## Notes on indium-doped crystals that contain phosphorus: distance to the site's neighbours, change in volume per atom and gap between filled and empty levels

The following 11 indium-doped crystals that contain phosphorus were calculated with PBE. The program was VASP. The table shows their distance to the site's neighbours, change in volume per atom and gap between filled and empty levels.

\begin{tabular}{lrrrrr}
\hline
crystal & crystal structure & defect & mean distance to neighbours (Å) & change in volume (\%) & gap between filled and empty levels (eV) \\
\hline
Ga2BP3 & Pm & In-doped, cell of 24 atoms & 2.448 & 2.4 & 0.64 \\
Al2GaP3 & Cm & In-doped, cell of 24 atoms & 2.529 & 2.0 & 1.60 \\
GaP & zinc blende & In-doped, cell of 32 atoms & 2.530 & 1.6 & 1.46 \\
AlGa3AsP3 & Amm2 & In-doped, cell of 32 atoms & 2.555 & 1.6 & 1.02 \\
Ga4As3P & P3m1 & In-doped, cell of 32 atoms & 2.582 & 1.5 & 0.28 \\
GaAlP2 & Pmc2\_1 & In-doped, cell of 32 atoms & 2.536 & 1.5 & 1.50 \\
Al4AsP3 & R3m & In-doped, cell of 32 atoms & 2.536 & 1.5 & 1.40 \\
Al3GaAs3P & R3m & In-doped, cell of 32 atoms & 2.578 & 1.4 & 1.19 \\
Mg2CdAsP & P3m1 & In-doped, cell of 30 atoms & 2.692 & 1.1 & 0.00 \\
LiHgP & R3m & In-doped, +3\% biaxial strain in the (111) plane, cell of 24 atoms & 2.667 & 0.5 & 0.00 \\
Zn2HgSn3P6 & P-4m2 & In-doped, cell of 24 atoms & 2.566 & -0.1 & 0.00 \\
\hline
\end{tabular}

Crystals with a larger distance to the site's neighbours tend to have a smaller gap between filled and empty levels. The rule is not strict. Not every pair follows this. In-doped GaAlP2 has a distance to the site's neighbours of 2.536 Å, and In-doped Ga2BP3 one of 2.448 Å. The gap between filled and empty levels of In-doped GaAlP2 is larger, however, at 1.50 eV compared with 0.64 eV. Take In-doped Ga4As3P, with a distance to the site's neighbours of 2.582 Å, and In-doped Al3GaAs3P, with 2.578 Å. The two are close. The gap between filled and empty levels, at 0.28 eV and 1.19 eV, is not.